Calculated distance to the site's neighbours and change in volume per atom for point defects in crystals that contain bismuth

This table contains calculated values of distance to the site's neighbours and change in volume per atom for 19 point defects in crystals that contain bismuth. The calculations used PET-MAD-S 1.6 and were carried out in UPET.

| crystal | crystal structure | defect | mean distance to neighbours (Å) | change in volume (%) |
|---|---|---|---|---|
| AlBiO3 | R3c | 12.5% Sn | 2.036 | 3.64 |
| RuBiO3 | R3c | 12.5% Pd | 2.158 | 1.33 |
| Bi2Se | I4_1/amd | C-doped, cell of 24 atoms | 2.349 | -2.79 |
| Ga3BiAs2 | Cm | 25% Ge | 2.425 | -0.38 |
| Ga4BiSb3 | P-4m2 | P-doped, cell of 32 atoms | 2.454 | -2.16 |
| AlGaBiSb | P3m1 | 11.1% Si, +0.75% biaxial strain in the (0001) plane | 2.482 | -1.01 |
| Ba2Pd4BiAs3 | I4mm | 12.5% Cu | 2.558 | -0.59 |
| CuBiTeO | P4/nmm | Sb-doped, cell of 32 atoms | 2.615 | -0.18 |
| PtBi2 | P31m | In-doped, cell of 27 atoms | 2.762 | -0.97 |
| YNiBi | I-4m2 | Se-doped, +2% biaxial strain in the (001) plane, cell of 24 atoms | 2.840 | -0.76 |
| LuNiBi | half-Heusler | 12.5% Au | 2.870 | 2.80 |
| AlGaBi2 | P-4m2 | Sn-doped, cell of 32 atoms | 2.907 | 1.51 |
| AgBiSe2 | R-3m | 25% Sb | 2.978 | 2.35 |
| Bi2SbSe3 | P-3m1 | Pb-doped, cell of 24 atoms | 3.091 | 1.49 |
| Zr6CuBi2 | P-62m | 8.33% Hf | 3.218 | -0.33 |
| NaScBi2Sb2 | Amm2 | 25% Pb | 3.277 | -0.93 |
| Th2Sn3Bi3 | R-3m | Al-doped, cell of 32 atoms | 3.347 | -0.09 |
| CsBi2 | cubic Laves | Pb-doped, cell of 24 atoms | 3.437 | 0.76 |
| Ca4Ag2PbBi | R-3m | Au-doped, cell of 32 atoms | 3.509 | -0.23 |

Of all entries, AlBiO3 with 12.5% Sn has the largest change in volume per atom, 3.64 %, and C-doped Bi2Se the smallest, -2.79 %. From these data, no systematic connection between distance to the site's neighbours and change in volume per atom can be stated. The 3 crystals that contain oxygen have a mean change in volume per atom of 1.60 %. The others have a mean of -0.08 %.